Calculated degree of spin polarisation near the Fermi level, density of states near the Fermi level and maximum atomic spin moment for crystals that contain iron

We calculated degree of spin polarisation near the Fermi level, density of states near the Fermi level and maximum atomic spin moment for 6 crystals that contain iron with BLYP in VASP, and the results are collected in the table below. The geometries were taken as relaxed with r2SCAN, a different method from the one used for these results. The mean atomic mass in the table is not a calculated result. It follows directly from the formula.

```
crystal    structure  degree of spin polarisation (%)  DOS within 0.2 eV of the Fermi level (states/eV per atom)  mean atomic mass (u)  max. spin moment of an atom (μB)
MnFe2Pt5      I4/mmm                             24.6                                                        0.9                   143                               3.6
Fe2PdPt5      I4/mmm                             41.7                                                        1.2                   149                               3.1
Fe2CoPt5      I4/mmm                             42.4                                                        0.9                   143                               3.0
Fe2NiPt5      I4/mmm                             52.9                                                        1.1                   143                               3.1
BaZrFe2O6     P4/mmm                             68.0                                                        0.6                    44                               2.3
BaHfFe2O6     P4/mmm                             68.0                                                        0.7                    52                               2.3
```

Sorting by mean atomic mass mostly sorts by density of states near the Fermi level as well: crystals with a higher mean atomic mass generally show a higher density of states near the Fermi level. The density of states near the Fermi level is highest for Fe2PdPt5, at 1.2 states/eV per atom, and lowest for BaZrFe2O6, at 0.6 states/eV per atom.